Calculated band gaps of crystals of space group C2/c

In the following table, 11 crystals of space group C2/c are compared by their band gaps, as calculated with PBE in FLEUR. No calculation is involved in the mean atomic mass, which is obtained from the formula of each crystal.

```
crystal   band gap (eV)  mean atomic mass (u)
Co4B3              0.00                 38.31
Ni4B3              0.00                 38.17
TiNbVN3            0.00                 38.96
Mg3In2N4           0.19                 39.84
Cd2P3Cl            1.13                 58.87
NaBiO2             1.19                 65.99
Mg3Ga2N4           1.40                 29.82
NaSbO2             1.50                 44.19
BaS2               1.56                 67.15
Mg3Al2N4           2.65                 20.32
Mg3ZnO4            3.10                 25.29
```

For the series Mg3Al2N4 2.65 eV, Mg3Ga2N4 1.40 eV, Mg3In2N4 0.19 eV, whose members differ only in one element taken from successive periods of the same group, the band gap decreases at every step. Within this set, the band gap does not follow the mean atomic mass in any recognizable way. For the 4 crystals that contain magnesium, the mean band gap comes to 1.83 eV, whereas the other crystals average 0.77 eV.